This brief covers 12 point defects in crystals that contain oxygen. The change in volume per atom and maximum gap near the Fermi level in the table come from my r2SCAN+D3(BJ) calculations in the unnamed code.

```
crystal,crystal structure,defect,change in volume (%),max. gap near the Fermi level (eV)
InGaZnO4,R3m,"N-doped, cell of 28 atoms",0.56,1.44
In2CdO4,spinel,"Zn-doped, cell of 56 atoms",-0.90,1.28
LiNbO3,R3c,"Ca-doped, cell of 40 atoms",3.40,3.47
MgZnCdO3,P3m1,"Cl-doped, cell of 36 atoms",3.06,0.53
ScNbO4,P2/c,"Y-doped, cell of 24 atoms",2.08,4.02
Te6Br2O11,Cmcm,"Al-doped, cell of 38 atoms",-0.76,2.95
LuVO4,I4_1/a,6.25% Se,6.49,1.32
Bi2S2O,P4/nmm,5% P,0.30,0.51
CdSn2O3,C2/m,"F-doped, cell of 36 atoms",1.19,1.36
Ba2ZrTiO6,Fm-3m,"F-doped, cell of 40 atoms",0.58,2.93
SnO2,rutile,12.5% As,15.51,0.47
LuYO2F2,R3m,"Se-doped, cell of 24 atoms",19.27,4.76
```

The change in volume per atom does not follow the maximum gap near the Fermi level in any clear way here. Averaged over the 3 crystals that contain cadmium, the maximum gap near the Fermi level is 1.06 eV, against 2.43 eV for the rest. For maximum gap near the Fermi level, the range runs from 0.47 eV for SnO2 with 12.5% As up to 4.76 eV for Se-doped LuYO2F2.